We run SevenNet-0 calculations in SevenNet on 10 crystals of space group P31m and collect their volume per atom, formation energy and density in the table below.

```
crystal	volume per atom (Å³)	formation energy (eV/atom)	density (g/cm³)
Sc6Al3GaB2N12	11.699	-1.1862	3.61
YSc3Ga3In2N9	11.699	-0.7783	6.22
Sc6Al3Ga2BN12	12.230	-1.2361	3.78
Mg2Zn3CdO6	13.019	-1.7930	4.82
LuY2Bi3O9	14.634	-2.3562	8.50
Cu6I3Br2F	23.781	-0.3550	5.47
Mg3Zn2CdSe3S3	24.330	-1.0325	3.69
ZnCd5S6	25.178	-0.6637	4.51
Al3In3Sb2As3P	28.034	-0.2827	4.56
In6SbAs2P3	28.938	-0.1840	5.04
```

We find no clear link between density and volume per atom across this table. We get the density by dividing the mean atomic mass by the volume per atom. If the mass is in u and the volume in Å³, a factor of 1.6605 turns the result into g/cm³.